This table covers 7 single layers. For each, the electron affinity and band gap were computed with r2SCAN. GPAW 26.7.0 was used. For the structures, an earlier relaxation with r2SCAN+D3(BJ) was used.

| crystal | electron affinity (eV) | band gap (eV) |
|---|---|---|
| NbSeSBr2 | 4.3 | 1.5 |
| SnSe2 | 5.2 | 1.1 |
| CdH2O2 | 1.8 | 2.9 |
| SbI3 | 3.9 | 2.5 |
| InTe | 3.7 | 2.0 |
| GaS | 3.7 | 2.8 |
| AlSe | 3.7 | 2.3 |

The electron affinity and the band gap tend to move in opposite directions. A larger electron affinity is mostly found with a smaller band gap. One exception is SbI3 compared with InTe: SbI3 has the larger electron affinity of the two (3.9 eV against 3.7 eV), yet its band gap is larger (2.5 eV against 2.0 eV). The band gap ranges from 1.1 eV for SnSe2 to 2.9 eV for CdH2O2. If only the 3 crystals that contain selenium are taken, the mean band gap is 1.6 eV. For the others, the mean is 2.5 eV.